Results for crystals that contain phosphorus, formation energy, density and mean nearest-neighbour distance

The table lists the formation energy, density and mean nearest-neighbour distance of 11 crystals that contain phosphorus. All values were calculated with MACE-MPA-0 in MACE 0.3.16.

```
crystal,structure,formation energy (eV/atom),density (g/cm³),mean nearest-neighbour distance (Å)
BPO4,P3_121,-2.45,2.92,1.4836
BaLaPbPO6,F-43m,-2.46,7.24,2.0495
Al3B2As3P2,R3m,-0.15,3.44,2.2064
Fe3Ni3AsP2,Pm,-0.39,7.75,2.2792
Al2In2Sb2PN,P3m1,-0.12,4.67,2.3462
CrMoP2,P-3m1,-0.57,6.43,2.3680
MgNiPI,Pmm2,-0.34,3.98,2.3843
Al3CuP2Se2,P-4m2,-0.61,3.52,2.3948
Al2GaIn4P7,R3m,-0.34,3.94,2.4627
Ga2In2AsP3,Pm,-0.30,4.57,2.4632
KIn2PC,P4mm,0.39,3.84,2.5374
```

The density and the formation energy are not related in any clear way here.